# Effective electron mass, volume per atom and density computed for a set of crystals that contain tantalum

Below are the calculated effective electron mass, volume per atom and density of 10 crystals that contain tantalum. The calculations used r2SCAN as implemented in the unnamed code.

| crystal | structure | electron mass (mₑ) | volume per atom (Å³) | density (g/cm³) |
|---|---|---|---|---|
| Li2Ta2PbO7 | I4/mmm | 0.5 | 11.883 | 8.1 |
| Rb2KTaNb2O9 | P3m1 | 0.8 | 13.324 | 6.0 |
| LuTaO4 | Pmn2_1 | 1.0 | 21.083 | 5.5 |
| TaAlPb2O6 | Fm-3m | 0.3 | 12.075 | 9.9 |
| RbTaO3 | Amm2 | 0.5 | 13.276 | 7.9 |
| K2TaSbO6 | P4/mmm | 0.3 | 12.566 | 6.3 |
| SrTaNO2 | I4/mcm | 0.5 | 12.945 | 8.1 |
| TaCu3S4 | I-42m | 0.5 | 18.688 | 5.6 |
| ScTaPb2O6 | Fm-3m | 0.3 | 13.443 | 9.1 |
| Li3TaO4 | Pmn2_1 | 0.7 | 11.163 | 4.9 |

As a rule, though not without exceptions, the density is lower for crystals whose effective electron mass is larger. A departure from this pattern is seen for Li2Ta2PbO7 and K2TaSbO6. Their effective electron masses are 0.5 mₑ and 0.3 mₑ, so Li2Ta2PbO7 has the larger effective electron mass, but the densities are 8.1 g/cm³ and 6.3 g/cm³, so the density of Li2Ta2PbO7 is higher. Of all the entries, TaAlPb2O6 reaches the highest density and Li3TaO4 the lowest, with 9.9 g/cm³ and 4.9 g/cm³ respectively.